Densities of states near the Fermi level in a set of crystals that contain lanthanum

This table presents the densities of states near the Fermi level of 12 crystals that contain lanthanum. The values were computed with PBE using FLEUR. The underlying structures are those obtained from an earlier relaxation with PBEsol. The mean atomic mass is not a result of the calculations but follows directly from the chemical formula.

```
crystal      structure  mean atomic mass (u)  DOS within 0.2 eV of the Fermi level (states/eV per atom)
LaPt2      cubic Laves                 176.4                                                      0.371
LaZn5           P6/mmm                  77.6                                                      0.386
LaFeAsO         P4/nmm                  71.4                                                      0.472
LaTl3       Cu3Au type                 188.0                                                      0.537
LaNi2      cubic Laves                  85.4                                                      0.597
LaCd2Ru2B       P4/mmm                  96.1                                                      0.647
LaCu5           P6/mmm                  76.1                                                      0.661
LaPt5           P6/mmm                 185.7                                                      0.712
LaYCo2Si2         P4mm                  67.0                                                      0.775
La2Bi           I4/mmm                 162.3                                                      1.341
LaRu2      cubic Laves                 113.7                                                      1.343
La3ScC           Pm-3m                  94.7                                                      1.598
```

Within this set, the density of states near the Fermi level does not follow the mean atomic mass in any recognizable way. At the upper end of the range of densities of states near the Fermi level stands La3ScC with 1.598 states/eV per atom, and at the lower end LaPt2 with 0.371 states/eV per atom.